A table of mean nearest-neighbour distance, elastic constant C12 and maximum zone-centre phonon frequency without LO shift for crystals that contain indium

This table collects calculated mean nearest-neighbour distance, elastic constant C12 and maximum zone-centre phonon frequency without LO shift for 18 crystals that contain indium, obtained with PET-MAD-S 1.6 in UPET 0.3.1.

| crystal | mean nearest-neighbour distance (Å) | C12 (GPa) | max. phonon at Γ, no LO shift (cm⁻¹) |
|---|---|---|---|
| InMo3 (Fm-3m) | 2.7902 | 198 | 214.14 |
| InAlN2 (P3m1) | 1.9514 | 115 | 782.91 |
| InH2F (P4/mmm) | 1.9410 | 21 | 1668.85 |
| AlIn5P6 (P3m1) | 2.5047 | 51 | 434.70 |
| Ga2InAu3C3 (P-62m) | 2.0765 | 115 | 649.55 |
| InCuAu (half-Heusler) | 2.6982 | 90 | 150.46 |
| In2Pb (antifluorite) | 3.1806 | 38 | 89.91 |
| Lu2InN3 (I4/mmm) | 2.3313 | 59 | 550.89 |
| Sc2Al2InN5 (R-3m) | 2.1470 | 130 | 728.93 |
| AlGa4InAs6 (P3m1) | 2.4716 | 42 | 372.62 |
| AlIn2B5N8 (P3m1) | 1.6405 | 161 | 1220.59 |
| InF3 (ReO3 type) | 2.0660 | 27 | 559.96 |
| InAg3 (Cu3Au type) | 2.9655 | 66 | 144.77 |
| Ga5InAs2N4 (P3m1) | 2.0461 | 88 | 662.95 |
| In2PN (P3m1) | 2.2681 | 65 | 501.42 |
| InAuPd (half-Heusler) | 2.7246 | 111 | 155.46 |
| Al5In2As7 (I-4m2) | 2.4900 | 26 | 384.35 |
| Ga4InSb3As2 (R3m) | 2.5773 | 31 | 254.23 |

The elastic constant C12 of InMo3, 198 GPa, is the highest value in the table, and that of InH2F, 21 GPa, is the lowest. No clear connection between the maximum zone-centre phonon frequency without LO shift and the elastic constant C12 can be seen in this table.